**Longitudinal speed of sound and Debye temperature of crystals that contain nitrogen: calculated values**

Below are the longitudinal speed of sound and Debye temperature of 8 crystals that contain nitrogen, all calculated with PBEsol using VASP.

```
crystal           longitudinal speed of sound (km/s)  elastic Debye temperature (K)
B2PN (I-42d)                                    12.9                           1333
Sc3AlN4 (Pm-3m)                                 10.2                            941
WMo3N4 (P-6m2)                                   8.0                            717
Zr2Si3GeN8 (R3m)                                 8.0                            643
YSc2InN4 (Cmmm)                                  7.7                            643
MgGa2GeN4 (I-4)                                  7.6                            621
AlB4Sb4N (R3m)                                   5.9                            455
HfN (wurtzite)                                   4.8                            269
```

Crystals with a higher Debye temperature mostly have a higher longitudinal speed of sound as well.